Each row holds one of 18 films that contain magnesium. The columns give band gap, ionisation energy and mean nearest-neighbour distance. The values come from calculations with PBE in VASP.

```
crystal           crystal structure                    film  band gap (eV)  ionisation energy (eV)  mean nearest-neighbour distance (Å)
Mg2TeSe(10-10)                    –  7 Å, Se at the surface          1.565                    5.61                                2.825
Mg2CdHgTe4(010)                  Cm                   4.7 Å          2.069                    5.59                                2.763
MgTe(10-10)                  P6_3mc                  12.0 Å          1.904                    5.59                                2.747
MgZnCdTe3(11-20)               P3m1                   9.1 Å          1.767                    5.46                                2.719
MgHg2Te2Se(100)               I-4m2                   4.6 Å          1.221                    5.42                                2.705
MgCd2SeS2(11-20)               P3m1                   6.3 Å          2.028                    5.97                                2.483
Mg4CdS5(11-20)                  R3m                   6.1 Å          2.655                    6.03                                2.412
MgMnS2(010)                      Cm                   3.6 Å          0.447                    4.45                                2.386
MgZn4S5(11-20)                  R3m                   7.8 Å          2.692                    6.21                                2.307
Mg4ZnS5(100)                   C2/m                   5.3 Å          1.523                    5.05                                2.299
Mg3Zn2Cd3O8(100)                  –  8 Å, Cd at the surface          0.701                    4.56                                2.122
MgAl2C2(10-11)                P-3m1                   7.9 Å          1.434                    3.60                                2.084
MgZnF4(010)                    Cmmm                  13.5 Å          3.918                    8.13                                1.995
Mg5ZnO6(10-10)                 P31m                   9.9 Å          2.734                    5.55                                1.950
MgTa2O6(100)               P4_2/mnm                   9.5 Å          3.245                    8.05                                1.932
MgZnO2(10-10)                  R-3m                   4.4 Å          0.893                    4.17                                1.910
MgSiO3(001)                       –   7 Å, O at the surface          3.238                    6.65                                1.822
MgSiN2(010)                  Pna2_1                   9.7 Å          2.877                    5.48                                1.799
```

The ionisation energy is highest for MgZnF4(010) (8.13 eV). It is lowest for MgAl2C2(10-11) (3.60 eV). Where the band gap is larger, the ionisation energy is usually higher too. One exception is MgSiN2(010). Its band gap of 2.877 eV exceeds the 2.028 eV of MgCd2SeS2(11-20). Its ionisation energy, 5.48 eV, is nevertheless lower than the 5.97 eV of MgCd2SeS2(11-20).